Calculated volume per atom, minimum direct gap and effective electron mass of crystals that contain tellurium

VASP calculations with PBE+D3(BJ) supplied the volume per atom, minimum direct gap and effective electron mass of the 6 crystals that contain tellurium tabulated below.

| crystal | volume per atom (Å³) | minimum direct gap (eV) | electron mass (mₑ) |
|---|---|---|---|
| BiSbTeSe2 (R-3m) | 28.88 | 0.31 | 0.1 |
| PbBi4Te7 (P-3m1) | 33.67 | 0.34 | 0.1 |
| Bi3SbTe3S3 (Pm) | 28.93 | 0.36 | 0.4 |
| ZnCdTeSe (P3m1) | 28.45 | 0.74 | 0.1 |
| WMo3Te2Se3S3 (Pm) | 19.95 | 0.79 | 0.5 |
| Hg2TeO3 (Pma2) | 20.03 | 2.35 | 0.7 |

In most cases, a crystal whose minimum direct gap is larger has a smaller volume per atom. Against the trend, PbBi4Te7 combines a larger minimum direct gap than BiSbTeSe2 (0.34 eV versus 0.31 eV) with a larger volume per atom (33.67 Å³ versus 28.88 Å³).

Of the crystals listed, PbBi4Te7 has the largest volume per atom, 33.67 Å³, and WMo3Te2Se3S3 the smallest, 19.95 Å³. The 3 crystals that contain bismuth have a mean volume per atom of 30.49 Å³. The others average 22.81 Å³.